Log entry, crystals that contain tantalum: density and mean nearest-neighbour distance

For this entry we calculated the density and mean nearest-neighbour distance of 13 crystals that contain tantalum, using PET-OMAD-S as implemented in UPET 0.3.1. The mean atomic mass is not a calculated result. It follows directly from the formula.

```
crystal     structure  density (g/cm³)  mean atomic mass (u)  mean nearest-neighbour distance (Å)
TaW            P4/nmm            18.23                   182                                 2.76
TaN         NiAs type            15.22                    97                                 2.22
Ta6AlSb          Pm-3            14.60                   154                                 2.66
Ta2NbCo12W     I4/mmm            12.20                    84                                 2.51
TaMo5            P2/m            11.67                   110                                 2.71
TiTa2NbN4       I-4m2            11.32                    70                                 2.16
Ti2TaRu3       P4/mmm            11.01                    97                                 2.66
TaWMoP3            Cm            10.51                    92                                 2.45
Ta2AlB6          R-3m             9.41                    50                                 1.96
TiTaC2            R3m             7.85                    63                                 2.05
TaSi2        fluorite             7.34                    79                                 2.59
ScTaS2          P-6m2             6.24                    73                                 2.48
TaSi5Ge6         Pmm2             4.79                    63                                 2.41
```

The mean nearest-neighbour distance ranges from 1.96 Å for Ta2AlB6 up to 2.76 Å for TaW. On the whole, the mean atomic mass goes up as the mean nearest-neighbour distance goes up. Expect some exceptions. Take TaSi2 (mean nearest-neighbour distance 2.59 Å, mean atomic mass 79 u) and TaN (mean nearest-neighbour distance 2.22 Å, mean atomic mass 97 u). The first has the larger mean nearest-neighbour distance, but its mean atomic mass is lower, which goes against the trend.